### Calculated elastic constant C12, shear modulus, volume per atom and elastic constant C13 for crystals of space group P3m1

We ran PET-OMat-S calculations in UPET 0.3.1 for 9 crystals of space group P3m1, and the table gives their elastic constant C12, shear modulus, volume per atom and elastic constant C13.

| crystal | C12 (GPa) | shear modulus (GPa) | volume per atom (Å³) | C13 (GPa) |
|---|---|---|---|---|
| Al2InBi3 | 24 | 17.5 | 35.76 | 18.75 |
| Ge13Pb3 | 30 | 25.1 | 27.44 | 25.98 |
| SiGe2 | 35 | 49.4 | 22.58 | 25.46 |
| Mg5HgTeSe5 | 35 | 14.1 | 28.77 | 29.36 |
| In3SbPN | 40 | 18.7 | 25.54 | 35.84 |
| MgZn5Se2S4 | 46 | 27.8 | 21.80 | 34.58 |
| GaBPN | 73 | 113.2 | 12.05 | 35.33 |
| In2CoNi2 | 107 | 25.6 | 16.03 | 69.51 |
| Nb4WCN4 | 182 | 192.8 | 11.08 | 162.10 |

No crystal here exceeds the shear modulus of Nb4WCN4, which is 192.8 GPa, and none falls below that of Mg5HgTeSe5, which is 14.1 GPa. Crystals with a higher shear modulus mostly have a smaller volume per atom.

Compare SiGe2 with In2CoNi2. With 49.4 GPa, SiGe2 has a higher shear modulus than In2CoNi2 (25.6 GPa), and still its volume per atom of 22.58 Å³ is larger than that of In2CoNi2, which is 16.03 Å³. With a shear modulus of 25.1 GPa for Ge13Pb3 and 25.6 GPa for In2CoNi2, the two are close in shear modulus. Their volumes per atom, 27.44 Å³ and 16.03 Å³, are clearly apart. The 3 crystals that contain nitrogen have a mean shear modulus of 108.2 GPa. The others average 26.6 GPa.